Crystals of four elements: effective electron mass, formation energy and minimum direct gap

Here are calculated values for 11 crystals of four elements, covering effective electron mass, formation energy and minimum direct gap, obtained with r2SCAN using VASP. The mean atomic mass is included for reference and follows from the formula, not from any calculation.

\begin{tabular}{lrrrr}
\hline
crystal & electron mass (mₑ) & formation energy (eV/atom) & mean atomic mass (u) & minimum direct gap (eV) \\
\hline
KIn3Sb2Te2 (P-4m2) & 0.082 & -0.50 & 110.28 & 0.44 \\
Li2CdGeTe4 (I-42m) & 0.258 & -0.62 & 88.66 & 1.15 \\
YScBN3 (Imm2) & 0.428 & -0.98 & 31.12 & 1.15 \\
MgZn4SeS4 (R3m) & 0.194 & -1.08 & 49.30 & 2.22 \\
Rb2KVO8 (I-42m) & 4.224 & -1.45 & 32.41 & 1.68 \\
SnPbBr2F2 (P4mm) & 0.419 & -1.79 & 87.29 & 2.66 \\
Cs2Sr2BrCl5 (I4/mmm) & 0.414 & -2.57 & 69.82 & 5.41 \\
Zr2Si2SO7 (Cm) & 1.863 & -3.05 & 31.89 & 3.59 \\
Hf2Si2SO7 (Cm) & 1.591 & -3.08 & 46.43 & 4.24 \\
Sr2CaHf3O9 (P4/mmm) & 0.496 & -3.67 & 59.65 & 4.65 \\
Sr3ZrHf2O9 (P4/mmm) & 0.535 & -3.68 & 57.00 & 4.38 \\
\hline
\end{tabular}

Rb2KVO8 has the largest effective electron mass in the table at 4.224 mₑ, while KIn3Sb2Te2 has the smallest at 0.082 mₑ. On the whole, a larger effective electron mass goes along with a lower mean atomic mass in this set.

One pair that goes against the trend is SnPbBr2F2 and MgZn4SeS4. The effective electron mass is 0.419 mₑ for SnPbBr2F2 and 0.194 mₑ for MgZn4SeS4, while the mean atomic mass is 87.29 u and 49.30 u, so the mean atomic mass of SnPbBr2F2 is higher despite its larger effective electron mass. The mean effective electron mass is 1.742 mₑ over the 5 crystals that contain oxygen and 0.299 mₑ over the others.